## Comparing distance to the site's neighbours and change in volume per atom across point defects in crystals that contain silicon

Below are 11 point defects in crystals that contain silicon. Their distance to the site's neighbours and change in volume per atom come from calculations with SevenNet-l3i5+D3(BJ), run in SevenNet.

```
crystal     crystal structure                      defect  mean distance to neighbours (Å)  change in volume (%)
K6Si2O7                P2_1/c  Cl-doped, cell of 30 atoms                           2.2525                  4.44
CoSi                    P2_13                    12.5% Al                           2.5563                  3.87
SiO2                   rutile                     12.5% F                           1.9648                  3.07
Si5GeN8                    Pm  Al-doped, cell of 28 atoms                           1.8236                  1.66
ScTaSiGeO8              I-4m2  Zr-doped, cell of 48 atoms                           2.2239                  1.60
CdCu2SiSe4                I-4  Bi-doped, cell of 32 atoms                           2.8117                  1.58
BaAl2Si2O8                P-3  Ge-doped, cell of 39 atoms                           1.7514                  1.14
Y2SiGeO7                   Cm   F-doped, cell of 33 atoms                           1.7484                  0.88
Si3Ge3N8                   Pm  Al-doped, cell of 28 atoms                           1.8324                  0.42
Si3N4                   I-43d                     12.5% O                           1.8129                 -0.29
SiC2N4                  Pn-3m  Ga-doped, cell of 56 atoms                           1.7004                 -9.40
```

Compare the columns for change in volume per atom and distance to the site's neighbours. Where the change in volume per atom is larger, the distance to the site's neighbours is mostly larger too. The tendency does not hold everywhere. Take SiO2 with 12.5% F and Bi-doped CdCu2SiSe4. The change in volume per atom of SiO2 with 12.5% F is 3.07 % and that of Bi-doped CdCu2SiSe4 is 1.58 %, so SiO2 with 12.5% F has the larger change in volume per atom. Even so, the distance to the site's neighbours of SiO2 with 12.5% F is smaller than that of Bi-doped CdCu2SiSe4, 1.9648 Å compared with 2.8117 Å.